### Mean nearest-neighbour distance and surface energy across films with (100) faces

MEAM calculations in LAMMPS 22 Jul 2025 gave the mean nearest-neighbour distance and surface energy listed here for 18 films with (100) faces.

```
crystal,crystal structure,film,mean nearest-neighbour distance (Å),surface energy (J/m²)
Ni3Pt2(100),C2/m,3.7 Å,2.5136,1.92
CaMg(100),Cmmm,7.8 Å,3.3188,0.63
MnFeNi2(100),I-4m2,5.2 Å,2.4856,2.04
Ni5Pd2(100),C2/m,4.0 Å,2.4754,1.90
Li2Mg(100),Cmcm,9.8 Å,2.8140,0.51
NiCu5(100),C2/m,11.3 Å,2.4884,1.44
CoCu2(100),I4/mmm,4.9 Å,2.4612,1.57
Si3C(100),Pmn2_1,6.7 Å,1.9156,2.34
CoCu4(100),C2/m,11.0 Å,2.5078,1.44
CrNi3(100),I4/mmm,6.9 Å,2.4176,1.92
Ni2Pt(100),Immm,4.0 Å,2.4512,2.03
Ni2Pd(100),Immm,3.9 Å,2.4683,1.76
FePd3(100),Pmmn,4.4 Å,2.6665,1.68
Fe2Co(100),Fmmm,5.6 Å,2.4166,2.38
FeCo(100),C2/m,16.9 Å,2.4260,2.42
Co6Pd(100),C2/m,12.6 Å,2.4577,2.13
NiPt(100),C2/m,13.1 Å,2.5789,1.70
CoCu(100),C2/m,16.4 Å,2.4899,1.41
```

Mean nearest-neighbour distance and surface energy mostly run opposite: a larger mean nearest-neighbour distance usually comes with a lower surface energy. Not all crystals follow this. Ni3Pt2(100) has a larger mean nearest-neighbour distance than CoCu2(100) (2.5136 Å against 2.4612 Å) but a higher surface energy (1.92 J/m² against 1.57 J/m²).